Point defects in crystals that contain aluminium compared by substitution energy and maximum gap near the Fermi level

Here we compare 13 point defects in crystals that contain aluminium. For each one the table gives the substitution energy and maximum gap near the Fermi level. The values come from PBE calculations in Quantum ESPRESSO 7.5.

| crystal | crystal structure | defect | substitution energy (eV) | max. gap near the Fermi level (eV) |
|---|---|---|---|---|
| Mg2Al3GaO8 | C2/m | In-doped, cell of 28 atoms | 5.9 | 3.0 |
| TaAlPb2O6 | P4/mmm | Cl-doped, cell of 30 atoms | 3.4 | 2.2 |
| VAl3O6 | R3 | Cd-doped, cell of 40 atoms | 2.8 | 1.8 |
| Al2CdTe4 | I-4 | Li-doped, cell of 35 atoms | 0.0 | 1.8 |
| Al2GaInN4 | I-4 | Ge-doped, cell of 32 atoms | 3.5 | 1.7 |
| Al2Ga3P5 | R3m | S-doped, cell of 30 atoms | 0.5 | 1.5 |
| Al3AsP2 | P3m1 | Te-doped, cell of 24 atoms | 1.2 | 1.1 |
| Al5InP6 | Cm | Sn-doped, cell of 24 atoms | 2.0 | 1.1 |
| Al3SbAs2 | Imm2 | Be-doped, cell of 30 atoms | 1.0 | 1.0 |
| Al3InN4 | Pm-3m | Pb-doped, cell of 32 atoms | 4.3 | 0.7 |
| AlGaCu2S4 | I-4 | Ge-doped, cell of 32 atoms | 2.7 | 0.4 |
| AlNi2SbO6 | R3 | Sn-doped, cell of 40 atoms | 4.7 | 0.4 |
| Al2PN | P3m1 | Ga-doped, cell of 36 atoms | 1.2 | 0.3 |

Compare the maximum gap near the Fermi level with the substitution energy. No clear trend links them in this set.

The defects have no charge, and their energies assume exchange of atoms with the pure elements.